Table: minimum direct gaps of crystals that contain carbon

The table below lists the minimum direct gaps of 6 crystals that contain carbon, calculated with G0W0@PBE in ABINIT 10.8.3. Structural relaxation was done beforehand, with LDA. Note the mean atomic mass column: it comes straight from the formula rather than from the calculations.

```
crystal            mean atomic mass (u)  minimum direct gap (eV)
Ga2CS (P3m1)                       45.9                     2.21
SiC (zinc blende)                  20.0                     5.65
CO2 (Fd-3m)                        14.7                     6.47
Y3C2Br (P-3m1)                     61.8                     0.34
SiCO4 (Cmmm)                       17.3                     3.80
Al2CS (P3m1)                       24.5                     3.16
```

Of the crystals in the table, CO2 has the largest minimum direct gap (6.47 eV) and Y3C2Br the smallest minimum direct gap (0.34 eV). If the crystals are compared in pairs, the one with the higher mean atomic mass usually has the smaller minimum direct gap. The trend does not hold everywhere. Compare SiC and SiCO4, with a mean atomic mass of 20.0 u and 17.3 u respectively. Although SiC has the higher mean atomic mass, its minimum direct gap of 5.65 eV is larger than the 3.80 eV found for SiCO4.